Calculated work function and mean nearest-neighbour distance of films with (100) faces

The following table reports calculated work function and mean nearest-neighbour distance for 16 films with (100) faces, obtained with PBE in CP2K.

```
crystal         crystal structure                     film  work function (eV)  mean nearest-neighbour distance (Å)
Ti3Si2C(100)                    –   10 Å, C at the surface                 2.7                               2.2352
Al4RuOs(100)                 C2/m                    4.2 Å                 3.4                               2.6061
Al2WMoSi2(100)                  –   8 Å, Al at the surface                 3.4                               2.6050
TaV(100)                     Cmmm                    6.4 Å                 3.7                               2.6130
ZrTiSi2(100)                    –   7 Å, Ti at the surface                 3.7                               2.5088
PdSn2Pb2(100)                P2/c                   18.1 Å                 3.9                               2.8731
Nb3B2(100)                 P4/mbm                    9.3 Å                 4.0                               2.1646
CdPtPb(100)                P4/nmm                    7.1 Å                 4.0                               2.7974
TiSi(100)                    Cmmm                    5.4 Å                 4.0                               2.6429
Nb2ReW3(100)                    –  10 Å, Re at the surface                 4.2                               2.6728
ZrNiSi2(100)               Pmn2_1                    9.6 Å                 4.2                               2.4370
Pd3GeSn2(100)                   –   9 Å, Ge at the surface                 4.5                               2.6601
Nb2ReMo2(100)                   –  13 Å, Re at the surface                 4.6                               2.6316
RuAs2(100)                   Pnnm                   13.7 Å                 4.7                               2.4384
Ir5Se2O8(100)                   –  11 Å, Se at the surface                 4.8                               2.0226
Pt2Si(100)                 I4/mmm                    9.8 Å                 5.3                               2.4675
```

The mean nearest-neighbour distance does not follow the work function in any clear way across the table. With a work function of 5.3 eV, Pt2Si(100) stands at the upper end of the range, while Ti3Si2C(100), at 2.7 eV, marks the lower end. Separating the 3 crystals that contain titanium from the rest gives mean values of the work function of 3.5 eV and 4.2 eV, respectively.